Each row is one of 12 crystals of space group I4/mmm that contain nickel. The columns hold the transverse speed of sound, mean nearest-neighbour distance and bulk modulus. We calculated them in MACE with MACE-MPA-0.

```
crystal      transverse speed of sound (km/s)  mean nearest-neighbour distance (Å)  bulk modulus (GPa)
FeCoNi4Pt6                               2.35                                 2.65                 214
NiCuIr2                                  2.44                                 2.62                 254
NiRh2                                    3.18                                 2.61                 242
MnCo2Ni4Pt                               3.13                                 2.56                 200
Ni2CuIr                                  2.71                                 2.56                 219
Fe3Ni4Pt                                 3.06                                 2.56                 206
MnNi4Cu3                                 2.96                                 2.54                 159
MnCo5Ni2                                 3.41                                 2.50                 186
MnAl2Ni3                                 2.87                                 2.50                 157
AlNi12SiGe2                              3.10                                 2.49                 183
Ni2PtSi6                                 2.27                                 2.38                 149
Co2Ni3Si10                               3.62                                 2.33                 186
```

Of all crystals here, NiCuIr2 has the highest bulk modulus: 254 GPa. Ni2PtSi6 has the lowest bulk modulus: 149 GPa. Compare the bulk modulus with the mean nearest-neighbour distance. On the whole, a higher bulk modulus comes with a larger mean nearest-neighbour distance. Take Co2Ni3Si10 and MnAl2Ni3. The bulk modulus of Co2Ni3Si10 is higher, 186 GPa against 157 GPa. But its mean nearest-neighbour distance is smaller, 2.33 Å against 2.50 Å.